Calculated longitudinal speed of sound and Young's modulus for crystals of space group Cm

For 8 crystals of space group Cm, the longitudinal speed of sound and Young's modulus were calculated with PET-MAD-S 1.6, using UPET 0.3.1, and are listed in the table. Mean atomic masses are derived from the formulas and are not outputs of the calculations.

| crystal | mean atomic mass (u) | longitudinal speed of sound (km/s) | Young's modulus (GPa) |
|---|---|---|---|
| SiGe2Sn3 | 88.25 | 4.12 | 69.85 |
| TaW2Mo2 | 148.11 | 4.71 | 258.72 |
| GaIn4BAs3P3 | 71.46 | 4.80 | 93.75 |
| AlGaIn4P6 | 61.82 | 5.22 | 92.52 |
| Al5SbAs3P3 | 47.86 | 5.76 | 99.03 |
| TaNb2P3 | 76.61 | 6.37 | 280.21 |
| Ti2WMoO8 | 41.96 | 6.73 | 176.71 |
| HfNb2MoN4 | 64.53 | 6.80 | 413.33 |

The longitudinal speed of sound is highest for HfNb2MoN4 and lowest for SiGe2Sn3, with values of 6.80 km/s and 4.12 km/s. On the whole, the Young's modulus and the longitudinal speed of sound rise together: a higher Young's modulus mostly goes with a higher longitudinal speed of sound. One exception is TaW2Mo2. Its Young's modulus of 258.72 GPa is higher than the 92.52 GPa of AlGaIn4P6, but its longitudinal speed of sound, 4.71 km/s, is lower than that of AlGaIn4P6, 5.22 km/s.